## Grüneisen parameter, effective electron mass and lattice parameter a of crystals of space group R-3m that contain sulfur

The table below lists the Grüneisen parameter, effective electron mass and lattice parameter a of 8 crystals of space group R-3m that contain sulfur, all calculated with PBEsol in VASP.

```json
[
  {"crystal": "CsBiS2", "Grüneisen parameter at 300 K": 1.68, "electron mass (mₑ)": 0.23, "a (Å)": 4.15},
  {"crystal": "RbBiS2", "Grüneisen parameter at 300 K": 1.63, "electron mass (mₑ)": 0.23, "a (Å)": 4.12},
  {"crystal": "KBiS2", "Grüneisen parameter at 300 K": 1.59, "electron mass (mₑ)": 0.24, "a (Å)": 4.09},
  {"crystal": "NaBiS2", "Grüneisen parameter at 300 K": 1.58, "electron mass (mₑ)": 0.23, "a (Å)": 4.01},
  {"crystal": "NaLaS2", "Grüneisen parameter at 300 K": 1.39, "electron mass (mₑ)": 0.62, "a (Å)": 4.18},
  {"crystal": "CsLuS2", "Grüneisen parameter at 300 K": 1.38, "electron mass (mₑ)": 0.42, "a (Å)": 3.96},
  {"crystal": "RbLuS2", "Grüneisen parameter at 300 K": 1.34, "electron mass (mₑ)": 0.48, "a (Å)": 3.94},
  {"crystal": "KLuS2", "Grüneisen parameter at 300 K": 1.34, "electron mass (mₑ)": 0.50, "a (Å)": 3.91}
]
```

When we compare the Grüneisen parameter with the effective electron mass, we see that a larger Grüneisen parameter usually comes with a smaller effective electron mass. NaLaS2 and RbLuS2 depart from this pattern. The Grüneisen parameter is larger for NaLaS2 (1.39) than for RbLuS2 (1.34), yet the effective electron mass of NaLaS2, at 0.62 mₑ, is larger than the 0.48 mₑ found for RbLuS2. NaLaS2 and CsLuS2 have nearly the same Grüneisen parameter (1.39 and 1.38), but their effective electron masses are clearly different (0.62 mₑ and 0.42 mₑ).